# Data for films with (11-20) faces that contain aluminium: band gap and mean nearest-neighbour distance

Listed below are 12 films with (11-20) faces that contain aluminium with their band gap and mean nearest-neighbour distance. All values were computed with PBE using Quantum ESPRESSO 7.5.

```
crystal,crystal structure,film,band gap (eV),mean nearest-neighbour distance (Å)
HfAl2PbO6(11-20),P-3m1,5.2 Å,2.03,1.9068
AlInHgO4(11-20),R3m,5.0 Å,1.70,1.8771
AlBAs2(11-20),R3m,3.7 Å,1.48,2.1096
AlIn4As2P3(11-20),R3m,6.3 Å,0.65,2.5197
TaAl(11-20),R-3m,8.8 Å,0.00,2.7719
AlAg(11-20),WC type,5.9 Å,0.00,2.6607
Sc2Al(11-20),P6_3/mmc,12.2 Å,0.00,2.9060
Al3CuAg(11-20),P3m1,6.4 Å,0.00,2.5612
Al4AuPd(11-20),R-3m,8.5 Å,0.00,2.5411
Al(11-20),hcp,7.1 Å,0.00,2.8063
Al3Ir(11-20),P6_3/mmc,4.3 Å,0.00,2.5221
Nb2AlC(11-20),P6_3/mmc,6.2 Å,0.00,2.2546
```

A larger mean nearest-neighbour distance mostly goes with a smaller band gap in these crystals. An exception is HfAl2PbO6(11-20): its mean nearest-neighbour distance is larger than that of AlInHgO4(11-20) (1.9068 Å against 1.8771 Å), yet its band gap is larger (2.03 eV against 1.70 eV).